Below are 7 point defects in crystals that contain hydrogen. The columns give their gap between filled and empty levels and change in volume per atom. These values come from r2SCAN calculations in the unnamed code.

```
crystal       crystal structure                      defect  gap between filled and empty levels (eV)  change in volume (%)
LiH3C3N3ClO3                R3m   S-doped, cell of 56 atoms                                       1.0                   0.8
Na2H6SeSO10                  P1  Pb-doped, cell of 40 atoms                                       1.5                   2.0
ZnH4SeN2                   P2_1  Cd-doped, cell of 32 atoms                                       2.7                   3.8
SrHBr                    P4/nmm  Cl-doped, cell of 48 atoms                                       4.3                  -0.6
Ca2AsH                   P4/mmm   S-doped, cell of 32 atoms                                       0.0                  -1.5
MnNiHO3                  Cmc2_1  Al-doped, cell of 24 atoms                                       1.6                  -1.4
Li4HN                    I4_1/a  Si-doped, cell of 60 atoms                                       0.8                   5.8
```

Of all crystals here, Cl-doped SrHBr has the largest gap between filled and empty levels. Its value is 4.3 eV. The smallest gap between filled and empty levels is that of S-doped Ca2AsH, at 0.0 eV. In this table, the change in volume per atom and the gap between filled and empty levels show no clear relation.